Results for crystals of 5 elements: band gap and maximum atomic spin moment

For 6 crystals of 5 elements, the band gap and maximum atomic spin moment were calculated with r2SCAN in GPAW. The results are given in the following table. The mean atomic mass is not a calculated result. It follows directly from the chemical formula.

```
crystal       structure  band gap (eV)  max. spin moment of an atom (μB)  mean atomic mass (u)
MnH4BrClO2           Cm           2.95                               4.4                 22.92
Ca2Fe2BrClO4         Cm           0.89                               4.0                 37.12
TiTaNbVO8            Pm           0.00                               2.0                 41.72
Mn2Cu4SiGeS8         Pm           0.92                               4.2                 45.08
BaSrZrVO6         F-43m           0.00                               1.0                 46.31
BaLaTiFeO6        F-43m           0.97                               4.1                 47.59
```

In general, crystals with a larger band gap also have a larger maximum atomic spin moment, although the relation is not strict. This does not hold for BaLaTiFeO6 and Mn2Cu4SiGeS8. The band gap is 0.97 eV for BaLaTiFeO6 and 0.92 eV for Mn2Cu4SiGeS8, whereas the maximum atomic spin moment is 4.1 μB for BaLaTiFeO6 and 4.2 μB for Mn2Cu4SiGeS8, so that the maximum atomic spin moment of BaLaTiFeO6 is smaller.